Computed shear modulus, mean nearest-neighbour distance and bulk modulus across crystals of four elements

For 13 crystals of four elements, I calculated shear modulus, mean nearest-neighbour distance and bulk modulus with MACE-MPA-0 in MACE, and the table collects them. Unlike the other columns, the mean atomic mass follows from the formula alone.

```
crystal              mean atomic mass (u)  shear modulus (GPa)  mean nearest-neighbour distance (Å)  bulk modulus (GPa)
Cd6TeSeS4 (C222)                    84.11                 14.0                               2.6194               45.07
TaNbRu2O8 (Immm)                    50.33                 60.9                               2.0179              201.51
TaSi2BiO8 (I-4m2)                   47.84                 68.2                               1.7536              192.07
CaZnCd2O4 (Cm)                      49.28                 20.1                               2.0984               87.78
Zr2GaBiTe2 (P-4m2)                 119.39                 47.7                               2.9630               80.24
CoIr2RuSi8 (P4mm)                   64.09                 21.5                               2.4084              166.15
Fe3Co6Si2Ge (P-3m1)                 54.16                 77.9                               2.4179              228.44
CaCu2GeTe4 (Aem2)                   93.77                 13.9                               2.6633               28.51
Co3Ag5PdSn3 (P3m1)                  98.22                 11.2                               2.6955               93.49
YAl4In3O12 (R3)                     36.66                 82.2                               1.9895              181.61
K2La2BiSb (Pmm2)                   114.46                 14.5                               3.3628               30.73
CaZnCd2O4 (P1)                      49.28                 20.3                               2.1080               84.88
Ta2Mo2CN3 (P3m1)                    75.98                132.3                               2.1984              355.15
```

Mostly, the crystals with a higher shear modulus also show a higher bulk modulus. Zr2GaBiTe2 goes against this: its shear modulus is higher than that of Co3Ag5PdSn3 (47.7 GPa against 11.2 GPa), yet its bulk modulus is lower, 80.24 GPa against 93.49 GPa. Mean shear modulus: 87.1 GPa for the 3 crystals that contain tantalum, 32.3 GPa for all the others.

These results say nothing about whether all the crystals can be made, and some of them exist only on paper.